# Minimum direct gap, density and formation energy of crystals of three elements

We calculate the minimum direct gap, density and formation energy of 11 crystals of three elements. We use PBEsol and run the calculations in the unnamed plane-wave code. The table below shows the results.

| crystal | structure | minimum direct gap (eV) | density (g/cm³) | formation energy (eV/atom) |
|---|---|---|---|---|
| HfSiO4 | P2_1 | 4.78 | 3.6 | -3.0067 |
| Sc2BiF9 | Cmmm | 4.60 | 3.5 | -3.3952 |
| CaSeO4 | Cmcm | 4.18 | 3.7 | -1.7257 |
| Ba2SnO4 | Pnma | 2.88 | 5.8 | -2.3074 |
| Mg4Te3Se | P-4m2 | 2.11 | 3.7 | -0.9112 |
| Zn3CdS4 | Pmm2 | 1.67 | 4.4 | -0.7731 |
| CuBS2 | I-42d | 1.62 | 4.2 | -0.4290 |
| TiWO5 | Pmn2_1 | 1.49 | 5.7 | -2.5052 |
| KTaO2 | P6_3/mmc | 1.01 | 8.5 | -2.1748 |
| CsCu3S2 | C2/m | 0.64 | 5.7 | -0.5099 |
| Cd6Se5S | R3 | 0.61 | 5.5 | -0.5787 |

- HfSiO4 has the largest minimum direct gap in the table, at 4.78 eV. Cd6Se5S has the smallest, at 0.61 eV.
- The density and the minimum direct gap tend to move in opposite directions. A higher density usually goes with a smaller minimum direct gap.
- CuBS2 has a density of 4.2 g/cm³ and a minimum direct gap of 1.62 eV. Ba2SnO4 has a higher density, 5.8 g/cm³. Its minimum direct gap, 2.88 eV, is nonetheless larger. This pair goes against the trend.
- We see the same break with KTaO2 and Cd6Se5S. For KTaO2, the density is 8.5 g/cm³ and the minimum direct gap is 1.01 eV. For Cd6Se5S, the density is 5.5 g/cm³ and the minimum direct gap is 0.61 eV. So KTaO2 has the higher density, yet its minimum direct gap is larger.
- Group the crystals. Those that contain sulfur (4 of them) average 1.14 eV in minimum direct gap. The remaining ones average 3.01 eV.
- The density of Ba2SnO4 is 5.8 g/cm³. The density of CsCu3S2 is 5.7 g/cm³, nearly the same. Yet the minimum direct gap is 2.88 eV for Ba2SnO4 and 0.64 eV for CsCu3S2.